The table lists band gap and ionisation energy for 10 films with (110) faces that contain nitrogen. All values were calculated with PBE0@PBE in GPAW. The crystal structures were relaxed beforehand with PBE, a different method.

| crystal | crystal structure | film | band gap (eV) | ionisation energy (eV) |
|---|---|---|---|---|
| GaN(110) | zinc blende | 9.7 Å | 3.31 | 7.0 |
| Ca3BN3(110) | P4/mmm | 12.6 Å | 2.40 | 3.9 |
| InAlN2(110) | I-42d | 10.1 Å | 2.67 | 6.5 |
| GaInN2(110) | I-42d | 5.1 Å | 2.18 | 6.4 |
| LaNO4(110) | I4_1/amd | 5.0 Å | 5.65 | 7.9 |
| BN(110) | zinc blende | 6.4 Å | 4.45 | 7.9 |
| LiSi2N3(110) | – | 9 Å, Li at the surface | 5.67 | 6.8 |
| AlN(110) | zinc blende | 6.2 Å | 4.43 | 7.1 |
| Al3PN2(110) | Cmc2_1 | 15.1 Å | 3.98 | 6.6 |
| LiAgSi4N6(110) | – | 9 Å, Ag at the surface | 4.01 | 6.1 |

The band gap is largest for LiSi2N3(110) (5.67 eV) and smallest for GaInN2(110) (2.18 eV). A higher ionisation energy mostly goes with a larger band gap. Compare GaN(110) and LiAgSi4N6(110). For GaN(110), the ionisation energy is 7.0 eV, for LiAgSi4N6(110) it is 6.1 eV. So the ionisation energy of GaN(110) is higher. But the band gap of GaN(110), 3.31 eV, is smaller than that of LiAgSi4N6(110), 4.01 eV. BN(110) and LiSi2N3(110) likewise do not follow the tendency. For BN(110), the ionisation energy is 7.9 eV. For LiSi2N3(110), it is 6.8 eV. The band gap is 4.45 eV for BN(110) and 5.67 eV for LiSi2N3(110). So BN(110) has the higher ionisation energy, but its band gap is smaller.